Mean nearest-neighbour distance, density and formation energy of crystals that contain hafnium

We calculate the mean nearest-neighbour distance, density and formation energy of 11 crystals that contain hafnium with PBE, using VASP 6.6.1, and collect the results in the table below. Expect slightly too large volumes from PBE, and therefore slightly too low densities.

| crystal | structure | mean nearest-neighbour distance (Å) | density (g/cm³) | formation energy (eV/atom) |
|---|---|---|---|---|
| Mg2ZrHfO6 | R3 | 2.05 | 5.84 | -3.16 |
| Zr2HfGeO8 | Pmm2 | 2.02 | 6.91 | -2.86 |
| HfPbO3 | Imma | 2.20 | 10.19 | -2.58 |
| HfSn3O8 | P2 | 2.06 | 7.40 | -2.10 |
| HfSiGePbO8 | P2 | 1.90 | 7.73 | -2.02 |
| Hf2TiN3 | C2/m | 2.19 | 11.17 | -1.74 |
| HfNbN2 | R-3m | 2.23 | 11.06 | -1.41 |
| HfTaNb2N4 | C2/m | 2.19 | 11.28 | -1.18 |
| ZrHfW4 | F-43m | 2.86 | 14.98 | -0.16 |
| HfAlC2 | P4/mmm | 2.24 | 8.26 | -0.10 |
| Hf2Si3Ge5 | R3m | 2.48 | 5.49 | 0.22 |

The formation energy ranges from -3.16 eV/atom for Mg2ZrHfO6 to 0.22 eV/atom for Hf2Si3Ge5. As a rule, where the mean nearest-neighbour distance is larger, the formation energy is higher too.

Compare Mg2ZrHfO6 with HfSiGePbO8: Mg2ZrHfO6 has the larger mean nearest-neighbour distance, 2.05 Å against 1.90 Å, while its formation energy of -3.16 eV/atom is lower than the -2.02 eV/atom of HfSiGePbO8. For the 5 crystals that contain oxygen, the mean formation energy is -2.54 eV/atom. For all others it is -0.73 eV/atom. The mean nearest-neighbour distance of HfPbO3 (2.20 Å) is close to that of HfTaNb2N4 (2.19 Å), while their formation energies differ clearly: -2.58 eV/atom against -1.18 eV/atom.